### The formation energy, band gap and lattice parameter a of crystals of space group F-43m that contain fluorine, as calculated

For 8 crystals of space group F-43m that contain fluorine, the formation energy, band gap and lattice parameter a were calculated with PBE, using Quantum ESPRESSO 7.5, and are collected in the following table.

| crystal | formation energy (eV/atom) | band gap (eV) | a (Å) |
|---|---|---|---|
| InBSeF4 | -1.945 | 0.000 | 7.405 |
| InBTeF4 | -1.984 | 0.000 | 7.715 |
| InBSF4 | -1.878 | 0.000 | 7.228 |
| KAgSnF6 | -2.264 | 1.724 | 8.882 |
| CsKGaAgF6 | -2.417 | 2.467 | 8.833 |
| KAgSiF6 | -2.647 | 3.289 | 8.378 |
| RbNaTiF6 | -3.237 | 4.779 | 8.505 |
| CsRbGeF6 | -2.756 | 5.977 | 9.008 |

- Where the band gap is larger, the lattice parameter a is mostly larger too.
- Against this tendency, KAgSiF6 has a larger band gap than KAgSnF6 (3.289 eV against 1.724 eV) and still a smaller lattice parameter a (8.378 Å against 8.882 Å).
- The largest lattice parameter a in the table is found for CsRbGeF6 (9.008 Å), and the smallest for InBSF4 (7.228 Å).

These results say nothing about whether each crystal can be made, and some of the crystals exist only on paper.